The table lists formation energy, effective hole mass and effective electron mass for 10 crystals that contain vanadium, calculated with PBEsol in VASP 6.6.1.

| crystal | formation energy (eV/atom) | hole mass (mₑ) | electron mass (mₑ) |
|---|---|---|---|
| Cs2LiVS4 (Fddd) | −1.2259 | 2.06 | 1.498 |
| Nb3VFe4Sb4 (P-43m) | −0.3712 | 0.95 | 0.400 |
| Li2TaVO6 (R-3) | −2.5297 | 1.83 | 0.598 |
| VCoSi (half-Heusler) | −0.6120 | 0.67 | 0.336 |
| VFeBi (half-Heusler) | 0.1488 | 1.08 | 0.568 |
| VBi2PO8 (I-4) | −2.0234 | 1.05 | 2.155 |
| LiV4BiO12 (P-1) | −2.2504 | 1.00 | 2.082 |
| V2CdO6 (C2/m) | −2.1560 | 2.57 | 3.598 |
| VZn3N3 (P6_3/mmc) | −0.2578 | 0.15 | 0.149 |
| Rb2LiVS4 (Fddd) | −1.1871 | 1.88 | 1.575 |

Where the effective electron mass is larger, the effective hole mass is mostly larger as well. The trend does not hold for VBi2PO8 and Cs2LiVS4. VBi2PO8 has the larger effective electron mass, 2.155 mₑ against 1.498 mₑ, but its effective hole mass is smaller, 1.05 mₑ against 2.06 mₑ.

LiV4BiO12 and Li2TaVO6 also depart from the tendency: the effective electron mass of LiV4BiO12 is larger (2.082 mₑ against 0.598 mₑ), but its effective hole mass is smaller (1.00 mₑ against 1.83 mₑ). Of all entries, V2CdO6 has the largest effective hole mass and VZn3N3 the smallest effective hole mass, at 2.57 mₑ and 0.15 mₑ.